## Work function and density of states near the Fermi level for films that contain oxygen

For each of 9 films that contain oxygen, the work function and density of states near the Fermi level were calculated using WC as implemented in GPAW 26.7.0, and the results are collected in the following table. Structural relaxation had been carried out with PBEsol before the present calculations.

\begin{tabular}{lrrrr}
\hline
crystal & crystal structure & film & work function (eV) & DOS within 0.2 eV of the Fermi level (states/eV per atom) \\
\hline
PtRhO4(010) & Cmmm & 12.8 Å & 6.76 & 0.612 \\
VO2(100) & P4\_2/mnm & 11.3 Å & 5.79 & 0.460 \\
IrO2(001) & rutile & 7.9 Å & 5.08 & 0.838 \\
TiCoO3(0001) & R-3 & 13.8 Å & 4.70 & 0.644 \\
InCu3O2(0001) & R-3m & 9.7 Å & 4.45 & 0.046 \\
Ta2S2O3(010) & – & 13 Å, S at the surface & 4.33 & 0.279 \\
Ta2Se2O3(010) & – & 13 Å, Se at the surface & 4.31 & 0.384 \\
Li2TiInO4(001) & – & 8 Å, In at the surface & 3.49 & 0.218 \\
LiTiO2(001) & – & 8 Å, Ti at the surface & 2.50 & 0.232 \\
\hline
\end{tabular}

On the whole, the work function tends to be larger where the density of states near the Fermi level is higher. IrO2(001) and PtRhO4(010) provide a counterexample. The density of states near the Fermi level of IrO2(001) is higher (0.838 states/eV per atom against 0.612 states/eV per atom), but the work function of IrO2(001) is smaller (5.08 eV against 6.76 eV). A comparison of TiCoO3(0001) with VO2(100) gives a further counter-example. Despite its higher density of states near the Fermi level (0.644 states/eV per atom, against 0.460 states/eV per atom for VO2(100)), TiCoO3(0001) shows a work function of 4.70 eV, which is smaller than the value of 5.79 eV obtained for VO2(100).